Calculated with optB86b-vdW in VASP 6.6.1, the formation energy, lattice parameter c and volume per atom of 11 crystals of the NiAs type are collected in the table below.

| crystal | formation energy (eV/atom) | c (Å) | volume per atom (Å³) |
|---|---|---|---|
| ThBi | -0.514 | 7.9096 | 34.50 |
| SiPb | 0.556 | 7.4969 | 25.11 |
| InS | -0.507 | 7.0604 | 22.57 |
| SiSn | 0.352 | 7.0402 | 22.62 |
| InSn | 0.079 | 6.5481 | 29.20 |
| AuSn | -0.181 | 5.6173 | 23.17 |
| NbN | -1.255 | 5.5564 | 10.61 |
| ZrN | -1.944 | 5.4784 | 11.99 |
| PdSi | -0.375 | 5.4331 | 15.72 |
| BeS | -0.749 | 5.2564 | 12.37 |
| SiC | 0.499 | 4.7505 | 8.47 |

At the top of the volume per atom range sits ThBi with 34.50 Å³. At the bottom is SiC with 8.47 Å³. Lattice parameter c and volume per atom tend to rise together here, with some exceptions. Compare InS with InSn. The lattice parameter c of InS is larger (7.0604 Å against 6.5481 Å), yet its volume per atom (22.57 Å³) is smaller than that of InSn (29.20 Å³). Similar lattice parameter c does not guarantee similar volume per atom: AuSn (5.6173 Å, 23.17 Å³) and NbN (5.5564 Å, 10.61 Å³) are a case in point.